**Table of Debye temperature, estimated Vickers hardness and elastic constant C33 for crystals of space group P3m1**

For 15 crystals of space group P3m1, the Debye temperature, estimated Vickers hardness and elastic constant C33 were computed with PET-OMat-S using UPET, and the results are collected in the following table.

```
crystal,elastic Debye temperature (K),estimated Vickers hardness (GPa),C33 (GPa)
Al2Ga6AsP7,421.40,7.04,166.7
Ga2AsP,355.05,6.32,151.6
Al3P2N,544.17,6.81,213.1
Ga5InAs6,293.11,5.15,117.8
Ga3InAs4,282.94,4.87,121.1
AlInAs2,287.31,4.62,114.6
Si4GeC5,1007.81,26.33,503.4
GaAlAs2,347.08,5.95,137.6
InAlSb2,220.31,3.31,87.4
Ga5In3N8,498.23,12.04,299.0
Si14GeC,580.00,8.63,210.8
GaIn2N3,425.66,9.58,268.3
In2BSb2As,216.89,3.28,112.4
Al5GaAs3N3,439.91,6.81,224.1
SiGe3Sn2,279.73,4.82,109.7
```

When the crystals are compared in pairs, the one with the higher estimated Vickers hardness usually also has the higher Debye temperature. A counterexample is GaIn2N3, whose estimated Vickers hardness (9.58 GPa) is higher than that of Al3P2N (6.81 GPa) but whose Debye temperature (425.66 K) is lower than the value for Al3P2N (544.17 K). For the subset of 3 crystals that contain germanium, the average Debye temperature amounts to 622.51 K, whereas the other crystals average 361.00 K. Of the crystals listed, Si4GeC5 has the highest Debye temperature, 1007.81 K, and In2BSb2As has the lowest Debye temperature, 216.89 K.